**Minimum direct gaps of crystals of space group P3m1**

Below are minimum direct gaps of 14 crystals of space group P3m1. None of the values is measured. They were computed in ABINIT with WC. All crystal structures come from an earlier relaxation with PBEsol. The formula determines the mean atomic mass. No calculation was involved.

\begin{tabular}{lrr}
\hline
crystal & minimum direct gap (eV) & mean atomic mass (u) \\
\hline
MgCd2Te3 & 1.0 & 105.32 \\
MgHg2S3 & 0.2 & 86.94 \\
Zn3TeSeS & 0.3 & 72.46 \\
Al4Sb3As & 0.2 & 68.52 \\
GaBSbP & 0.8 & 58.32 \\
MgCd2S3 & 1.5 & 57.55 \\
LaYO3 & 4.3 & 55.16 \\
SiGe & 1.0 & 50.36 \\
MgZn2S3 & 2.2 & 41.87 \\
GaAlP2 & 1.5 & 39.66 \\
Ga3AlN4 & 2.3 & 36.52 \\
YScO3 & 4.0 & 36.37 \\
YAlO3 & 3.1 & 32.78 \\
LiAgB2H8 & 3.5 & 12.04 \\
\hline
\end{tabular}

Along MgZn2S3 2.2 eV, MgCd2S3 1.5 eV, MgHg2S3 0.2 eV, one element moves down a group. The minimum direct gap goes down without a break. The mean atomic mass and the minimum direct gap tend to move in opposite directions. Crystals with a higher mean atomic mass mostly have a smaller minimum direct gap. Not every pair fits. For LaYO3, the mean atomic mass is 55.16 u, higher than the 36.52 u of Ga3AlN4. Its minimum direct gap of 4.3 eV is larger than the 2.3 eV of Ga3AlN4. Compare Ga3AlN4 and YScO3. Their mean atomic masses are 36.52 u and 36.37 u, nearly equal. Their minimum direct gaps are 2.3 eV and 4.0 eV, clearly apart.